The table below lists the lattice parameter a, band gap, lattice parameter b and density of 6 crystals of space group Pmn2_1 that contain chlorine, which we calculate with PBEsol in the unnamed plane-wave code.

| crystal | a (Å) | band gap (eV) | b (Å) | density (g/cm³) |
|---|---|---|---|---|
| LiBiPCl | 4.0375 | 0.56 | 10.72 | 5.12 |
| AgBiPCl | 4.0734 | 0.70 | 10.51 | 6.86 |
| CuBiPCl | 3.9612 | 0.46 | 9.69 | 6.38 |
| In2SbCl | 4.5217 | 0.24 | 9.25 | 5.59 |
| CsRbPb2Cl6 | 4.3952 | 3.14 | 9.04 | 4.47 |
| Ca2Cl3F | 3.8761 | 4.64 | 6.93 | 2.75 |

The lattice parameter b ranges from 6.93 Å for Ca2Cl3F to 10.72 Å for LiBiPCl. The density and the lattice parameter b largely go together: a higher density usually comes with a larger lattice parameter b.

Compared with LiBiPCl, CuBiPCl has a higher density, 6.38 g/cm³ against 5.12 g/cm³, but a lattice parameter b that is smaller, 9.69 Å against 10.72 Å. The 3 crystals that contain phosphorus have a mean lattice parameter b of 10.31 Å, the others a mean of 8.41 Å.